**Point defects in crystals that contain tungsten compared by maximum atomic spin moment and gap between filled and empty levels**

The table lists maximum atomic spin moment and gap between filled and empty levels for 6 point defects in crystals that contain tungsten. All values were calculated with LAK in VASP. The geometries are r2SCAN-relaxed.

| crystal | crystal structure | defect | max. spin moment of an atom (μB) | gap between filled and empty levels (eV) |
|---|---|---|---|---|
| Ba2ZnWO6 | Fm-3m | W-on-Zn antisite, cell of 40 atoms | 1.683 | 0.000 |
| Na2WO4 | spinel | Ta-doped, cell of 28 atoms | 0.211 | 0.000 |
| W2MoSe2S4 | – | 25% Fe, sheet | 2.672 | 0.035 |
| Mg3WN4 | Pmn2_1 | V-doped, cell of 32 atoms | 0.228 | 0.085 |
| W2Mo2Se3S5 | – | 16.7% I, sheet | 0.803 | 0.701 |
| SrWO4 | I4_1/a | 12.5% N | 0.551 | 1.347 |

No clear trend links the gap between filled and empty levels to the maximum atomic spin moment here.